## Effective electron mass, shear modulus and elastic constant C44 calculated for crystals that contain oxygen

The table below gives the effective electron mass, shear modulus and elastic constant C44 for 10 crystals that contain oxygen. All values were obtained from PBEsol calculations carried out in VASP.

| crystal | structure | electron mass (mₑ) | shear modulus (GPa) | C44 (GPa) |
|---|---|---|---|---|
| Sc2BiBrO4 | P4/mmm | 0.84 | 23.1 | 5 |
| Rb4KNaAu2O2 | P4/mmm | 0.33 | 11.6 | 10 |
| Ba4As2O | I4/mmm | 0.19 | 23.2 | 17 |
| Ba4Sb2O | I4/mmm | 0.16 | 22.4 | 18 |
| CaCdC2O6 | R-3 | 0.85 | 33.3 | 35 |
| Cd4SiGeO8 | P3m1 | 0.25 | 27.6 | 41 |
| HfGeO3 | R3m | 0.62 | 48.9 | 45 |
| Mg4HfSiO8 | F-43m | 0.38 | 72.1 | 81 |
| Mg2TiGeO6 | R3 | 1.36 | 90.1 | 81 |
| Mg2SiGeO6 | R3 | 0.40 | 111.6 | 93 |

In general, the shear modulus increases with the elastic constant C44, so that a higher elastic constant C44 mostly goes along with a higher shear modulus. For Rb4KNaAu2O2 and Sc2BiBrO4 the trend is reversed: Rb4KNaAu2O2 has the higher elastic constant C44 of the two (10 GPa against 5 GPa), while its shear modulus is lower (11.6 GPa against 23.1 GPa). The elastic constant C44 ranges from 5 GPa for Sc2BiBrO4 to 93 GPa for Mg2SiGeO6.